Calculations with r2SCAN in VASP were carried out for 11 crystals that contain oxygen. The table gives the resulting maximum atomic spin moment and band gap on the k-point mesh. The atomic positions and cell parameters were fixed at the result of a preceding relaxation with PBE+U. Gaps under 0.1 eV are given as zero. The mean atomic mass listed in the table is not a result of the calculations but follows directly from the chemical formula.

| crystal | mean atomic mass (u) | max. spin moment of an atom (μB) | gap on the k-point mesh (eV) |
|---|---|---|---|
| NaSrV2O6 (P4/mmm) | 30.8 | 0.56 | 0.0 |
| BaV2Mn2O8 (R-3) | 36.7 | 4.44 | 2.0 |
| NaV6Cu2O12 (P-3) | 30.8 | 1.64 | 0.0 |
| LuFe3B4O12 (R32) | 28.9 | 4.20 | 1.6 |
| MgCrB2O6 (R-3) | 19.4 | 2.23 | 0.0 |
| V6Ag3O13 (C2/m) | 38.1 | 1.52 | 0.0 |
| Sr4Ni9O17 (C2) | 38.4 | 1.86 | 0.0 |
| Mn3NiO7 (R-3) | 30.5 | 2.94 | 1.4 |
| Cs5KFe2O5 (Cm) | 68.9 | 3.50 | 1.8 |
| V5Bi3O14 (Cm) | 50.3 | 1.35 | 0.0 |
| V3Cu3O8 (R-3m) | 33.7 | 1.29 | 0.0 |

As a rule, the crystals whose maximum atomic spin moment is larger are also those whose band gap on the k-point mesh is larger. The tendency is not without exceptions. The tendency does not hold for LuFe3B4O12 and Cs5KFe2O5: with 4.20 μB the maximum atomic spin moment of LuFe3B4O12 is larger than the 3.50 μB of Cs5KFe2O5, while the band gap on the k-point mesh of LuFe3B4O12, 1.6 eV, is smaller than that of Cs5KFe2O5, 1.8 eV. The 6 crystals that contain vanadium have a mean maximum atomic spin moment of 1.80 μB, compared with 2.95 μB for the remaining ones. The largest maximum atomic spin moment in the table belongs to BaV2Mn2O8 (4.44 μB), the smallest to NaSrV2O6 (0.56 μB).